# Films with (110) faces, band gap, ionisation energy and surface energy

The 9 films with (110) faces in the table are listed with their band gap, ionisation energy and surface energy. These were obtained from calculations with HSE06 in the unnamed plane-wave code.

| crystal | crystal structure | film | band gap (eV) | ionisation energy (eV) | surface energy (J/m²) |
|---|---|---|---|---|---|
| Sr2ZnAsP(110) | Cmc2_1 | 4.1 Å | 1.6 | 3.509 | 0.66 |
| In2GeTe(110) | I-42d | 9.0 Å | 1.3 | 4.925 | 0.41 |
| Cd2SeS(110) | I-42d | 4.2 Å | 2.9 | 6.429 | 0.28 |
| LaTaO4(110) | Cmc2_1 | 7.6 Å | 5.4 | 6.645 | 0.94 |
| ZrO2(110) | P2_1/c | 10.9 Å | 5.3 | 6.837 | 1.35 |
| HC2N3(110) | Cmc2_1 | 3.9 Å | 4.0 | 7.195 | 0.34 |
| LaNbO4(110) | C2/c | 4.9 Å | 5.8 | 7.838 | 0.79 |
| MgSiO3(110) | Cmcm | 5.2 Å | 5.4 | 7.838 | 0.93 |
| ZnMoO4(110) | P2/c | 3.6 Å | 4.9 | 8.708 | 0.43 |

A higher ionisation energy generally goes with a larger band gap. Compare ZnMoO4(110) with LaTaO4(110): the ionisation energy is 8.708 eV and 6.645 eV, so ZnMoO4(110) has the higher ionisation energy. The band gap of ZnMoO4(110) (4.9 eV) is nevertheless smaller than that of LaTaO4(110) (5.4 eV). For the 5 crystals that contain oxygen, the band gap averages 5.4 eV, compared with 2.5 eV for all others. The band gap ranges from 1.3 eV for In2GeTe(110) to 5.8 eV for LaNbO4(110).